Using VASP 6.6.1 with PBE, we obtained the volume per atom and density of 10 crystals of the CsCl type, listed below. We list the mean atomic mass for reference. It follows from the formula.

| crystal | volume per atom (Å³) | density (g/cm³) | mean atomic mass (u) |
|---|---|---|---|
| BeRe | 11.38 | 14.2 | 97.6 |
| LiW | 13.31 | 11.9 | 95.4 |
| AlIr | 13.73 | 13.3 | 109.6 |
| BeCd | 15.01 | 6.7 | 60.7 |
| GaW | 15.35 | 13.7 | 126.8 |
| TiPt | 16.07 | 12.6 | 121.5 |
| ZnAu | 16.19 | 13.5 | 131.2 |
| ZrTa | 20.38 | 11.1 | 136.1 |
| RbRe | 26.14 | 8.6 | 135.8 |
| InSb | 27.53 | 7.1 | 118.3 |

The volume per atom and the mean atomic mass broadly rise together: where the volume per atom is larger, the mean atomic mass is mostly higher. The trend does not hold for InSb and ZnAu. Although InSb has the larger volume per atom (27.53 Å³ versus 16.19 Å³), its mean atomic mass of 118.3 u is lower than the 131.2 u of ZnAu.

Another counterexample comes from BeCd and BeRe. Although BeCd shows the larger volume per atom of the two, at 15.01 Å³ against 11.38 Å³, its mean atomic mass is lower, with 60.7 u for BeCd and 97.6 u for BeRe. The volume per atom is largest for InSb (27.53 Å³) and smallest for BeRe (11.38 Å³). The densities here may be slightly too low, since PBE usually gives volumes slightly larger than measured.